A table of point defects in crystals that contain ruthenium and their density of states near the Fermi level and maximum atomic spin moment

We calculated the density of states near the Fermi level and maximum atomic spin moment for 15 point defects in crystals that contain ruthenium with PBE in Quantum ESPRESSO, and the results are listed below.

```
crystal,crystal structure,defect,DOS within 0.4 eV of the Fermi level (states/eV per atom),max. spin moment of an atom (μB)
Sr2HfRuO6,I4/m,8.33% Cl,0.329,0.96
SrRuO3,Imma,16.7% Cl,0.534,0.77
AlFeNiRu,F-43m,"Pt-doped, cell of 32 atoms",0.767,2.99
TaRu3,Cu3Au type,"Fe-doped, cell of 32 atoms",1.111,2.14
Sr2RuSnO6,I4/m,16.7% N,0.244,1.20
Sr2NbRuO6,I4/m,"O vacancy (6-fold site), cell of 29 atoms",0.314,0.88
Al2CoRu,Heusler,"Mn-doped, cell of 32 atoms",0.437,2.74
FeRu2Si,Heusler,"Co-doped, cell of 32 atoms",0.655,3.00
Al4Cu2PtRu,Cmm2,25% Fe,0.475,2.83
MnRu3O8,C2/m,"H interstitial, cell of 25 atoms",0.567,2.26
MnBe4Ru,P6_3mc,"Ru vacancy, cell of 35 atoms",0.380,2.84
NiRuSi4,P4/mmm,"Mn-doped, cell of 24 atoms",0.422,1.10
CoNiRu,P3m1,25% Au,1.344,1.89
AlNiCuRu,F-43m,"Pd-doped, cell of 32 atoms",1.017,0.55
Al4CoRhRu2,P4/mmm,12.5% Mo,0.481,1.07
```

- The largest maximum atomic spin moment belongs to Co-doped FeRu2Si (3.00 μB), and the smallest to Pd-doped AlNiCuRu (0.55 μB).
- In this table, the density of states near the Fermi level and the maximum atomic spin moment are not related in any clear way.
- If you take only the 4 crystals that contain strontium, their maximum atomic spin moment averages 0.95 μB, compared with 2.13 μB for the rest.
- Al4Cu2PtRu with 25% Fe and Al4CoRhRu2 with 12.5% Mo have nearly the same density of states near the Fermi level (0.475 states/eV per atom and 0.481 states/eV per atom), but clearly different values of the maximum atomic spin moment: 2.83 μB and 1.07 μB.